# Results for crystals of space group P4/mmm: Fermi velocity and density of states near the Fermi level

The following table holds Fermi velocity and density of states near the Fermi level of 15 crystals of space group P4/mmm, as computed with PBEsol in FLEUR MaX-R8.1. Unlike the other columns, the mean atomic mass is read off the formula rather than computed.

<table>
<tr><th>crystal</th><th>mean atomic mass (u)</th><th>mean Fermi velocity (×10⁵ m/s)</th><th>DOS within 0.2 eV of the Fermi level (states/eV per atom)</th></tr>
<tr><td>PtRu</td><td>148</td><td>5.0</td><td>1.35</td></tr>
<tr><td>HgPbSe2</td><td>141</td><td>6.7</td><td>0.27</td></tr>
<tr><td>TaNbRu2</td><td>119</td><td>4.0</td><td>0.87</td></tr>
<tr><td>Cd2TeS</td><td>96</td><td>5.5</td><td>0.22</td></tr>
<tr><td>HfZn2Ga</td><td>95</td><td>7.2</td><td>0.28</td></tr>
<tr><td>Nb2CoRu</td><td>86</td><td>2.8</td><td>1.12</td></tr>
<tr><td>ZnRu2Si</td><td>74</td><td>3.9</td><td>0.88</td></tr>
<tr><td>MgCd</td><td>68</td><td>12.4</td><td>0.33</td></tr>
<tr><td>NbTeF2</td><td>65</td><td>4.7</td><td>0.56</td></tr>
<tr><td>TaVC2</td><td>64</td><td>5.3</td><td>0.49</td></tr>
<tr><td>GaAlAs2</td><td>62</td><td>6.8</td><td>0.50</td></tr>
<tr><td>SrCuO2</td><td>46</td><td>6.8</td><td>0.18</td></tr>
<tr><td>ZrVC2</td><td>42</td><td>4.1</td><td>0.47</td></tr>
<tr><td>TiNbC2</td><td>41</td><td>6.4</td><td>0.32</td></tr>
<tr><td>TiVC2</td><td>31</td><td>4.5</td><td>0.41</td></tr>
</table>

The Fermi velocity spans from 2.8 ×10⁵ m/s for Nb2CoRu to 12.4 ×10⁵ m/s for MgCd. The Fermi velocity and the density of states near the Fermi level tend to move in opposite directions: a higher Fermi velocity usually comes with a lower density of states near the Fermi level. MgCd and Cd2TeS do not fit the tendency. With the higher Fermi velocity (12.4 ×10⁵ m/s against 5.5 ×10⁵ m/s), MgCd still has the higher density of states near the Fermi level (0.33 states/eV per atom against 0.22 states/eV per atom). We split the table: 4 crystals contain ruthenium and average 3.9 ×10⁵ m/s for the Fermi velocity, the remaining ones 6.4 ×10⁵ m/s.